## Table of band gap and ionisation energy for films with (001) faces

This table lists band gap and ionisation energy for 7 films with (001) faces. All values were calculated with HSE06@PBE in GPAW 26.7.0. Geometries were taken from a PBE relaxation done beforehand.

| crystal | crystal structure | film | band gap (eV) | ionisation energy (eV) |
|---|---|---|---|---|
| CsAlBr4(001) | Pnma | 10.3 Å | 5.5 | 7.85 |
| HfGeO4(001) | I4_1/a | 10.6 Å | 5.4 | 8.85 |
| Ga2Ge2O7(001) | C2/c | 9.3 Å | 4.5 | 8.71 |
| BaS(001) | rock salt | 19.3 Å | 3.0 | 4.91 |
| GaBiO3(001) | C2/m | 20.7 Å | 3.0 | 5.95 |
| NaBiSe2(001) | Fd-3m | 6.0 Å | 2.3 | 5.34 |
| NaSb(001) | P2_1/c | 5.6 Å | 1.7 | 3.94 |

Crystals with a higher ionisation energy mostly have a larger band gap as well. HfGeO4(001) and CsAlBr4(001) run against this tendency. The ionisation energy of HfGeO4(001) is higher, at 8.85 eV against 7.85 eV. Yet its band gap is smaller, at 5.4 eV against 5.5 eV. The ionisation energy ranges from 3.94 eV for NaSb(001) to 8.85 eV for HfGeO4(001). For the 3 crystals that contain oxygen, the ionisation energy averages 7.84 eV. For all others it averages 5.51 eV.